Calculated elastic constant C11 and minimum optical phonon frequency for crystals that contain copper

Take 11 crystals that contain copper. Their elastic constant C11 and minimum optical phonon frequency were worked out with SevenNet-0 in SevenNet 0.13.0, and that is what the table shows.

| crystal | C11 (GPa) | min. optical phonon at Γ (cm⁻¹) |
|---|---|---|
| Al3CoCu (P3m1) | 171.4 | 121.0 |
| AlCuRh (half-Heusler) | 143.4 | 188.5 |
| SrGdCu10 (P6/mmm) | 130.8 | 54.3 |
| Ga4NiCu4Pt (P4mm) | 122.9 | 29.6 |
| TiCu2Au (F-43m) | 121.9 | 65.0 |
| AlCu2Ag (F-43m) | 109.1 | 117.5 |
| LaCdCuPd (F-43m) | 95.5 | 23.1 |
| Cu3AgO2 (R-3m) | 93.8 | 77.1 |
| Cu2AgSn (F-43m) | 78.5 | 87.2 |
| CuAg2Sn (Heusler) | 63.2 | 78.8 |
| KInCu (half-Heusler) | 24.9 | 56.6 |

If you try to line up the elastic constants C11 against the minimum optical phonon frequencies, no clear pattern comes out for these crystals. AlCuRh comes out with the highest minimum optical phonon frequency in the table, 188.5 cm⁻¹, while LaCdCuPd has the lowest, 23.1 cm⁻¹.